Below are 13 crystals of space group P4/mmm with their Young's modulus, Poisson's ratio, elastic constant C11 and volume per atom, all computed at the PBEsol level using Quantum ESPRESSO 7.5.

| crystal | Young's modulus (GPa) | Poisson's ratio | C11 (GPa) | volume per atom (Å³) |
|---|---|---|---|---|
| BaSrH4 | 52.2 | 0.2418 | 60.7 | 18.25 |
| Ca3BN3 | 75.5 | 0.3553 | 175.1 | 14.26 |
| GeSnTe2 | 88.6 | 0.2162 | 99.7 | 28.38 |
| Mg3ZnSe4 | 109.5 | 0.2339 | 128.1 | 19.74 |
| CaCuO2 | 183.1 | 0.2759 | 334.3 | 11.48 |
| Al2CoCu | 185.7 | 0.3116 | 301.5 | 12.00 |
| NaLaZr2O6 | 201.6 | 0.2997 | 310.8 | 13.74 |
| TiAl2Co | 226.8 | 0.2432 | 256.5 | 13.45 |
| Ba2ScTaO6 | 250.7 | 0.2389 | 333.7 | 13.83 |
| Sc2AlInN4 | 339.7 | 0.2181 | 419.2 | 10.98 |
| NbCo2Rh | 382.3 | 0.2639 | 421.0 | 12.47 |
| NbWSi4 | 401.5 | 0.1781 | 341.5 | 13.86 |
| TiTa3C4 | 551.9 | 0.2182 | 616.4 | 10.71 |

Crystals with a higher elastic constant C11 tend to have a higher Young's modulus as well. CaCuO2 runs against this trend: its elastic constant C11 is higher than that of TiAl2Co (334.3 GPa against 256.5 GPa), yet its Young's modulus, at 183.1 GPa, is lower than the 226.8 GPa of TiAl2Co. The highest Young's modulus in the table belongs to TiTa3C4 (551.9 GPa), the lowest to BaSrH4 (52.2 GPa).